**Volume per atom and density of crystals that contain selenium**

Calculations with PBE in VASP 6.6.1 give the volume per atom and density for the 14 crystals that contain selenium in the table below. Unlike the other columns, the mean atomic mass needs no calculation of this kind, since the formula alone fixes it.

| crystal | volume per atom (Å³) | density (g/cm³) | mean atomic mass (u) |
|---|---|---|---|
| InSe (R3m) | 33.25 | 4.84 | 96.9 |
| YSb5Se2 (P-62m) | 31.55 | 5.63 | 107.0 |
| Cd3TeSe2 (P6mm) | 27.62 | 6.24 | 103.8 |
| Sn4AsSe (P3m1) | 27.19 | 6.40 | 104.8 |
| MgSe (Cmmm) | 27.03 | 3.17 | 51.6 |
| Cd4Se3 (Pm-3m) | 26.34 | 6.18 | 98.1 |
| Cd2Se5 (R-3m) | 25.42 | 5.78 | 88.5 |
| SiSn2Se4 (I4/mmm) | 25.05 | 5.51 | 83.1 |
| PdWSe4 (P-6m2) | 24.43 | 6.87 | 101.0 |
| NbSe2I (P4/mmm) | 24.01 | 6.53 | 94.4 |
| MgCd3Se4 (I4/mmm) | 23.06 | 6.10 | 84.7 |
| MgGeSe2 (P4/mmm) | 21.79 | 4.86 | 63.7 |
| Ga3Se (I4/mmm) | 20.96 | 5.71 | 72.0 |
| ZnBe3Se4 (I-42m) | 18.82 | 4.50 | 51.0 |

Crystals with a higher density mostly have a higher mean atomic mass as well. NbSe2I and YSb5Se2 go against this. Although NbSe2I has the higher density of the two (6.53 g/cm³ and 5.63 g/cm³), its mean atomic mass of 94.4 u is lower than the 107.0 u of YSb5Se2.

The heavier atoms of YSb5Se2 would raise its density, yet YSb5Se2 is still less dense than NbSe2I. This follows entirely from the larger volume per atom of YSb5Se2: 31.55 Å³, against 24.01 Å³ for NbSe2I. The density ranges from 3.17 g/cm³ for MgSe up to 6.87 g/cm³ for PdWSe4. A similar density does not guarantee a similar mean atomic mass. YSb5Se2 has 5.63 g/cm³ and Ga3Se has 5.71 g/cm³, but their mean atomic masses are 107.0 u and 72.0 u.